Calculations with VASP at the PBEsol level have now been completed for 9 point defects in crystals that contain rhodium, and the table gives their substitution energy, density of states near the Fermi level and change in volume per atom.

```
crystal      crystal structure                      defect  substitution energy (eV)  DOS within 0.4 eV of the Fermi level (states/eV per atom)  change in volume (%)
BaRh2              cubic Laves  La-doped, cell of 24 atoms                    -1.964                                                        1.2                -0.656
ScRh3B                   Pm-3m   C-doped, cell of 35 atoms                     0.867                                                        0.5                -0.261
Rh                         fcc  Ir-doped, cell of 27 atoms                    -0.099                                                        1.3                 0.156
Zr2Rh                   I4/mcm  Pd-doped, cell of 24 atoms                     0.208                                                        1.2                 0.162
FeRh                 CsCl type  Ir-doped, cell of 32 atoms                     0.159                                                        1.1                 0.215
Ti2Al2RhRu3             P4/mmm  Pd-doped, cell of 32 atoms                     0.501                                                        0.5                 0.411
Hf3Rh3Si2Ge                P-6  As-doped, cell of 27 atoms                     0.580                                                        0.6                 0.618
YRh2Si2                 I4/mmm  Au-doped, cell of 25 atoms                     1.680                                                        0.5                 0.804
LiRh2As                Heusler  Ag-doped, cell of 32 atoms                     1.891                                                        0.5                 1.504
```

For change in volume per atom, the range runs from -0.656 % for La-doped BaRh2 up to 1.504 % for Ag-doped LiRh2As. Crystals with a higher substitution energy mostly have a larger change in volume per atom as well, though not in every case. Against this trend, C-doped ScRh3B has a higher substitution energy than Ir-doped FeRh (0.867 eV and 0.159 eV), but its change in volume per atom of -0.261 % is smaller than the 0.215 % of Ir-doped FeRh.